# Crystals of space group I-4: band gaps

We calculate the band gaps of 8 crystals of space group I-4 with PBE, running GPAW 26.7.0, and collect the results in this table. The calculations start from structures already relaxed with PBEsol. The calculations do not produce the mean atomic mass. We compute it from the formula.

\begin{tabular}{lrr}
\hline
crystal & mean atomic mass (u) & band gap (eV) \\
\hline
GaInCu2Se4 & 78.4 & 0.0 \\
MgCo4O5 & 34.0 & 0.0 \\
TlCuSn2P4 & 78.7 & 0.0 \\
LiLaW2S8 & 64.2 & 0.9 \\
GaCu2BS4 & 42.0 & 1.9 \\
ScNbGe2O8 & 34.3 & 3.0 \\
Si5GeN8 & 23.2 & 3.7 \\
BeMoO4 & 28.2 & 3.8 \\
\hline
\end{tabular}

As a rule, though not without exceptions, the mean atomic mass is lower where the band gap is larger. The tendency does not hold for LiLaW2S8 and MgCo4O5. Although LiLaW2S8 has a larger band gap (0.9 eV, against 0.0 eV for MgCo4O5), its mean atomic mass of 64.2 u is higher than the 34.0 u of MgCo4O5. For the 3 crystals that contain copper, the band gap averages 0.6 eV, compared with 2.3 eV for the rest.